## Data memo: mean nearest-neighbour distance and minimum direct gap of crystals of four elements

Scope: 17 crystals of four elements. Quantities: mean nearest-neighbour distance and minimum direct gap. Method: PBEsol, run in VASP. The mean atomic mass is given for reference. It comes from the formula, not from the calculations.

| crystal | structure | mean atomic mass (u) | mean nearest-neighbour distance (Å) | minimum direct gap (eV) |
|---|---|---|---|---|
| Zr2InAuO6 | Pmm2 | 59 | 2.04 | 1.13 |
| Zn6Te3Se2S | Pm | 80 | 2.45 | 0.90 |
| Li2CuPS4 | I-4 | 30 | 2.18 | 2.10 |
| HfTiSi2O8 | I-4 | 34 | 1.73 | 2.56 |
| SrAl2SnO6 | I-42m | 36 | 1.98 | 0.89 |
| ScBSF4 | F-43m | 23 | 1.81 | 1.95 |
| Na2BrClO6 | Cm | 26 | 1.74 | 3.80 |
| KYTiO4 | P4/nmm | 34 | 2.05 | 2.35 |
| LiScAs2O7 | C2 | 29 | 1.76 | 3.65 |
| RbLiTa2O6 | R3m | 55 | 2.03 | 2.54 |
| ZnCd3Te2Se2 | P3m1 | 102 | 2.64 | 0.22 |
| ZnCd5SeS5 | P2 | 72 | 2.45 | 1.00 |
| ScNb2AlO8 | C222 | 32 | 1.95 | 1.89 |
| Y6AlGaN8 | P3m1 | 46 | 2.04 | 1.10 |
| Sc2In2P3F3 | C2 | 47 | 2.26 | 0.45 |
| Al4SeCN2 | I-42m | 28 | 2.00 | 0.37 |
| LuYH6O6 | P-6 | 26 | 1.18 | 3.71 |

The minimum direct gap is largest for Na2BrClO6, at 3.80 eV, and smallest for ZnCd3Te2Se2, at 0.22 eV. Crystals with a larger mean nearest-neighbour distance mostly have a smaller minimum direct gap. One exception is Li2CuPS4 against SrAl2SnO6: Li2CuPS4 has the larger mean nearest-neighbour distance (2.18 Å against 1.98 Å), yet its minimum direct gap is larger (2.10 eV against 0.89 eV). Mean minimum direct gap: 0.62 eV for the 4 crystals that contain selenium, 2.16 eV for the rest. With a mean nearest-neighbour distance of 2.03 Å for RbLiTa2O6 and 2.04 Å for Y6AlGaN8, the two are almost equal in mean nearest-neighbour distance. Their minimum direct gap, at 2.54 eV and 1.10 eV, is not.